The following table gathers calculated values of the mean nearest-neighbour distance, maximum zone-centre phonon frequency without LO shift and minimum optical phonon frequency for 8 crystals of three elements. All of them come from WC calculations carried out in SIESTA.

| crystal | mean nearest-neighbour distance (Å) | max. phonon at Γ, no LO shift (cm⁻¹) | min. optical phonon at Γ (cm⁻¹) |
|---|---|---|---|
| SnPF (P-6m2) | 2.6018 | 289.8 | -90.75 |
| HgCdSe2 (P-4m2) | 2.6633 | 188.3 | 25.72 |
| AlGaBi2 (P3m1) | 2.7597 | 287.7 | 26.60 |
| MgHgTe2 (P3m1) | 2.8220 | 252.1 | 28.19 |
| Zn3PbTe4 (P-43m) | 2.7150 | 183.3 | 30.31 |
| LaCuO2 (P6_3/mmc) | 1.9602 | 700.1 | 31.47 |
| NaAgSe (P4/nmm) | 2.8412 | 168.6 | 55.13 |
| BaMoO3 (cubic perovskite) | 2.1794 | 567.2 | 147.54 |

Crystals with a larger mean nearest-neighbour distance mostly show a lower maximum zone-centre phonon frequency without LO shift, even if a few do not follow this pattern. Compare AlGaBi2 with HgCdSe2. Although AlGaBi2 has the larger mean nearest-neighbour distance (2.7597 Å versus 2.6633 Å), its maximum zone-centre phonon frequency without LO shift of 287.7 cm⁻¹ is higher than that of HgCdSe2, which is 188.3 cm⁻¹. The same kind of deviation appears for MgHgTe2 relative to Zn3PbTe4. Here MgHgTe2 has the larger mean nearest-neighbour distance, 2.8220 Å against 2.7150 Å, and yet a maximum zone-centre phonon frequency without LO shift of 252.1 cm⁻¹, which is higher than the value of 183.3 cm⁻¹ for Zn3PbTe4.

One point about the table is easily missed by newcomers: a negative frequency denotes an imaginary one, and an imaginary frequency means the structure cannot be stable in this form.